**Volume per atom and density for a set of crystals of space group P4/mmm**

The table lists the volume per atom and density of 17 crystals of space group P4/mmm. All values were calculated with SevenNet-0 in SevenNet.

| crystal | volume per atom (Å³) | density (g/cm³) |
|---|---|---|
| TaW | 17.16 | 17.65 |
| IrRu | 14.23 | 17.11 |
| HfTaN2 | 11.22 | 14.33 |
| FePd6Pt | 15.06 | 12.26 |
| Mn2Co4PbSb | 13.82 | 10.13 |
| Zr2Hf2O | 18.32 | 10.07 |
| FeRuBi2O6 | 12.48 | 8.93 |
| SrHfSnPbO6 | 14.11 | 8.10 |
| LuPb2AsSe6 | 28.27 | 6.68 |
| BaCaRu2O6 | 12.76 | 6.19 |
| Ba2TiNbO6 | 13.79 | 6.16 |
| Ca2HfRuO6 | 13.00 | 5.82 |
| DyY2ClO4 | 17.13 | 5.33 |
| MgZnO2 | 9.93 | 5.09 |
| Ti2AlAgO6 | 11.23 | 4.83 |
| Y3InP3N | 21.26 | 4.77 |
| Al3Cu | 15.00 | 4.00 |

The volume per atom is largest for LuPb2AsSe6 and smallest for MgZnO2. The values are 28.27 Å³ and 9.93 Å³. In this table, the density says little about the volume per atom. To get the density, divide the mean atomic mass (in u) by the volume per atom (in Å³). The factor 1.6605 converts the result to g/cm³. 3 crystals in the table contain lead. Their mean volume per atom is 18.73 Å³, against 14.47 Å³ for the rest.